The table below holds the band gap and mean nearest-neighbour distance for 6 films that contain lithium. All values are computed with r2SCAN+D3(BJ)-ATM in the unnamed plane-wave code.

```
crystal          crystal structure   film  band gap (eV)  mean nearest-neighbour distance (Å)
Na2LiRh3O6(010)               C2/m  4.7 Å          0.000                                2.061
LiTaO3(11-20)                  R3c  5.2 Å          4.452                                1.859
Na5LiC6(010)                  Imm2  6.1 Å          3.903                                1.861
Li2TiF6(001)              P4_2/mnm  4.5 Å          5.257                                1.876
Li2MgZrO4(100)               I-4m2  4.2 Å          4.371                                2.048
Li2O(311)             antifluorite  5.5 Å          2.633                                1.766
```

Across this table, the band gap shows no clear dependence on the mean nearest-neighbour distance. Of all the crystals here, Na2LiRh3O6(010) has the largest mean nearest-neighbour distance (2.061 Å) and Li2O(311) the smallest mean nearest-neighbour distance (1.766 Å).